For 8 crystals that contain aluminium, density, Fermi velocity and mean nearest-neighbour distance were calculated with PBE using the unnamed plane-wave code. The results are listed below.

```json
[
  {"crystal": "AlSn (CsCl type)", "density (g/cm³)": 5.3, "mean Fermi velocity (×10⁵ m/s)": 13.2, "mean nearest-neighbour distance (Å)": 3.09},
  {"crystal": "TiAl2 (I4/mmm)", "density (g/cm³)": 3.5, "mean Fermi velocity (×10⁵ m/s)": 5.2, "mean nearest-neighbour distance (Å)": 2.81},
  {"crystal": "AlGaAsN (Pmm2)", "density (g/cm³)": 4.7, "mean Fermi velocity (×10⁵ m/s)": 4.5, "mean nearest-neighbour distance (Å)": 2.11},
  {"crystal": "MnAl2Ni (P4/mmm)", "density (g/cm³)": 5.5, "mean Fermi velocity (×10⁵ m/s)": 4.4, "mean nearest-neighbour distance (Å)": 2.53},
  {"crystal": "AlCoAg2 (R-3m)", "density (g/cm³)": 8.0, "mean Fermi velocity (×10⁵ m/s)": 3.9, "mean nearest-neighbour distance (Å)": 2.78},
  {"crystal": "HfAl (WC type)", "density (g/cm³)": 8.7, "mean Fermi velocity (×10⁵ m/s)": 3.6, "mean nearest-neighbour distance (Å)": 3.00},
  {"crystal": "TiAlCo2 (P4/mmm)", "density (g/cm³)": 6.4, "mean Fermi velocity (×10⁵ m/s)": 3.1, "mean nearest-neighbour distance (Å)": 2.53},
  {"crystal": "AlFe2Co (P4/mmm)", "density (g/cm³)": 6.9, "mean Fermi velocity (×10⁵ m/s)": 2.3, "mean nearest-neighbour distance (Å)": 2.51}
]
```

Crystals with a higher Fermi velocity mostly have a lower density. An exception: AlCoAg2 has a Fermi velocity of 3.9 ×10⁵ m/s against 3.1 ×10⁵ m/s for TiAlCo2, so the higher value, but a density of 8.0 g/cm³ against 6.4 g/cm³, which is higher.